**Calculated volume per atom and Young's modulus of crystals that contain vanadium**

The following entries cover 10 crystals that contain vanadium. Their volume per atom and Young's modulus are calculated values, obtained with PET-MAD-S 1.6 in UPET 0.3.1.

| crystal | volume per atom (Å³) | Young's modulus (GPa) |
|---|---|---|
| V2Cd2O7 (C2/m) | 14.0 | 80 |
| HfV4C3 (P6_3/mmc) | 11.2 | 91 |
| TiV2MoSi8 (Pmm2) | 13.3 | 200 |
| ZrTi2VSi8 (Amm2) | 14.4 | 234 |
| La2VMoN4 (P-6m2) | 12.5 | 272 |
| VWC (I-4m2) | 11.7 | 276 |
| VMoC2 (R-3m) | 9.7 | 370 |
| TiVCN (P4/mmm) | 9.3 | 372 |
| V2W5N7 (Amm2) | 9.8 | 385 |
| Ta2VN3 (P-6m2) | 10.1 | 559 |

A larger volume per atom generally goes with a lower Young's modulus in this table, with some exceptions. The tendency does not hold for ZrTi2VSi8 and HfV4C3. With a volume per atom of 14.4 Å³, ZrTi2VSi8 exceeds HfV4C3 (11.2 Å³), while its Young's modulus of 234 GPa is higher than the 91 GPa of HfV4C3.